Computed values for films that contain phosphorus: minimum direct gap, mean nearest-neighbour distance and surface energy

This table collects the calculated minimum direct gap, mean nearest-neighbour distance and surface energy of 12 films that contain phosphorus. All values come from r2SCAN calculations carried out in VASP 6.6.1.

```
crystal            crystal structure    film  minimum direct gap (eV)  mean nearest-neighbour distance (Å)  surface energy (J/m²)
ZnSiP2(110)                    I-42d   7.6 Å                    1.283                                 2.24                   0.97
GaP(110)                 zinc blende   7.7 Å                    2.139                                 2.33                   0.91
BP(10-10)                   wurtzite  13.8 Å                    1.679                                 1.92                   1.60
AlGa3As3P(010)                    Cm   7.9 Å                    1.829                                 2.39                   0.78
Al4SbAs2P(11-20)                P3m1   6.1 Å                    1.004                                 2.42                   0.73
Al4As3P(010)                      Cm   7.9 Å                    2.126                                 2.38                   0.80
Sr3P4(010)                      Fdd2   8.6 Å                    1.272                                 2.58                   0.60
In3AsP2(11-20)                  P3m1   6.3 Å                    1.142                                 2.55                   0.70
Ba2PCl(11-20)                   R-3m   6.9 Å                    0.895                                 3.11                   0.69
AlTlAsP(11-20)                  P3m1   8.2 Å                    1.277                                 2.44                   0.44
In3SbAsP(100)                   Imm2   4.4 Å                    1.265                                 2.58                   0.45
Ga3In2As4P(11-20)                R3m   8.2 Å                    1.513                                 2.45                   0.63
```

There is a general tendency for a larger mean nearest-neighbour distance to be accompanied by a smaller minimum direct gap. Compare AlGa3As3P(010) with ZnSiP2(110): the mean nearest-neighbour distance is 2.39 Å for AlGa3As3P(010) and 2.24 Å for ZnSiP2(110), so larger for AlGa3As3P(010), whereas the minimum direct gap of AlGa3As3P(010), 1.829 eV, is larger than that of ZnSiP2(110), 1.283 eV.

Another exception is found for Sr3P4(010) and Al4SbAs2P(11-20). Of the two, Sr3P4(010) has the larger mean nearest-neighbour distance, at 2.58 Å against 2.42 Å, but its minimum direct gap (1.272 eV) is larger than that of Al4SbAs2P(11-20) (1.004 eV). Although their mean nearest-neighbour distances are almost equal, at 2.39 Å and 2.42 Å, AlGa3As3P(010) and Al4SbAs2P(11-20) differ clearly in minimum direct gap: 1.829 eV against 1.004 eV.